For this report I calculated the density, elastic constant C44 and elastic constant C12 of 10 crystals of space group P3m1 that contain arsenic, using PET-OMat-S+D3(BJ) in UPET 0.3.1, and the results are gathered in the table below. The column for mean atomic mass follows from the formula alone and did not need any calculation.

| crystal | mean atomic mass (u) | density (g/cm³) | C44 (GPa) | C12 (GPa) |
|---|---|---|---|---|
| B2SbAs | 54.58 | 5.747 | 82.22 | 58.07 |
| Al3Ga3As5P | 57.97 | 4.299 | 36.42 | 45.17 |
| Al2Ga4As3P3 | 54.21 | 4.183 | 35.19 | 51.04 |
| Ga2AsP | 61.34 | 4.729 | 35.04 | 51.69 |
| Al2GaSbAs2 | 65.88 | 4.397 | 31.31 | 38.46 |
| Ga4B2Sb3As3 | 74.21 | 5.484 | 27.27 | 40.62 |
| AlInAsP | 61.92 | 4.271 | 27.06 | 50.22 |
| Al3In3As5P | 69.25 | 4.591 | 27.04 | 42.44 |
| GaInAs2 | 83.60 | 5.385 | 24.87 | 47.23 |
| Cd2AsI | 106.66 | 5.329 | 3.76 | 35.20 |

The elastic constant C12 ranges from 35.20 GPa for Cd2AsI up to 58.07 GPa for B2SbAs. Crystals whose elastic constant C12 is higher mostly turn out to have a lower mean atomic mass. GaInAs2 and Al2GaSbAs2 are a case where the tendency fails, since GaInAs2 has the higher elastic constant C12 (47.23 GPa compared with 38.46 GPa) but a mean atomic mass that is higher (83.60 u compared with 65.88 u). A further exception is found with AlInAsP and Al3Ga3As5P. Here AlInAsP has the higher elastic constant C12 (50.22 GPa against 45.17 GPa), yet its mean atomic mass is higher than that of Al3Ga3As5P (61.92 u against 57.97 u).